Crystals that contain selenium: calculated mean nearest-neighbour distance, formation energy and maximum zone-centre phonon frequency without LO shift

Using SevenNet-l3i5 calculations run in SevenNet 0.13.0, the mean nearest-neighbour distance, formation energy and maximum zone-centre phonon frequency without LO shift were determined for 11 crystals that contain selenium. The results are shown below.

| crystal | mean nearest-neighbour distance (Å) | formation energy (eV/atom) | max. phonon at Γ, no LO shift (cm⁻¹) |
|---|---|---|---|
| Fe4TeSe3 (Pmm2) | 2.502 | -0.057 | 333 |
| CaCuSeO (Pmmm) | 2.303 | -1.028 | 410 |
| SrSe (rock salt) | 3.150 | -2.063 | 118 |
| Mg6TeSe2S3 (P4/mmm) | 2.657 | -1.181 | 292 |
| TaNbSe5 (P2/m) | 2.488 | -0.430 | 258 |
| Gd2SeO (R-3m) | 2.618 | -2.204 | 232 |
| Ba2TiSnSe6 (P4/mmm) | 2.796 | -1.146 | 233 |
| Au2Se3 (Fdd2) | 2.530 | -0.029 | 206 |
| FeSe2 (Pnnm) | 2.368 | -0.381 | 313 |
| Zn6Se5S (R3) | 2.436 | -0.722 | 266 |
| Ge6TeSe2S3 (P4/mmm) | 2.759 | -0.139 | 196 |

The maximum zone-centre phonon frequency without LO shift ranges from 118 cm⁻¹ for SrSe to 410 cm⁻¹ for CaCuSeO. In these crystals, a higher maximum zone-centre phonon frequency without LO shift generally goes along with a smaller mean nearest-neighbour distance. A counterexample is provided by Fe4TeSe3, whose maximum zone-centre phonon frequency without LO shift of 333 cm⁻¹ is higher than the 266 cm⁻¹ of Zn6Se5S, while its mean nearest-neighbour distance of 2.502 Å is larger than that of Zn6Se5S, which is 2.436 Å.

It should be kept in mind that such calculations say nothing about whether each of these crystals can be made. Some are known only on paper.